## Calculated Fermi velocity, density and mean nearest-neighbour distance of crystals that contain tungsten

Listed below are the Fermi velocity, density and mean nearest-neighbour distance of 7 crystals that contain tungsten, as calculated with AM05 in SIESTA 5.4.2. Of the listed quantities, only the mean atomic mass is not a calculated result, since the formula fixes it.

| crystal | structure | mean Fermi velocity (×10⁵ m/s) | density (g/cm³) | mean atomic mass (u) | mean nearest-neighbour distance (Å) |
|---|---|---|---|---|---|
| TiAlW2 | P4/mmm | 4.194 | 11.90 | 110.6 | 2.665 |
| NbWMo2 | Cmmm | 7.501 | 12.22 | 117.2 | 2.714 |
| WMo2 | Fmmm | 7.822 | 13.42 | 125.2 | 2.716 |
| WMo2 | CdI2 type | 7.654 | 13.44 | 125.2 | 2.717 |
| WMo | Cmmm | 7.868 | 14.94 | 139.9 | 2.722 |
| TaRuWMo | F-43m | 4.019 | 15.13 | 140.5 | 2.715 |
| TaW | P4/mmm | 6.750 | 17.90 | 182.4 | 2.693 |

Crystals with a higher Fermi velocity mostly have a larger mean nearest-neighbour distance as well, though the rule does not hold for every pair. Not every pair follows this. TaW has a higher Fermi velocity than TaRuWMo, 6.750 ×10⁵ m/s against 4.019 ×10⁵ m/s, yet its mean nearest-neighbour distance is smaller: 2.693 Å against 2.715 Å. The highest Fermi velocity in the table belongs to WMo, at 7.868 ×10⁵ m/s, and the lowest to TaRuWMo, at 4.019 ×10⁵ m/s.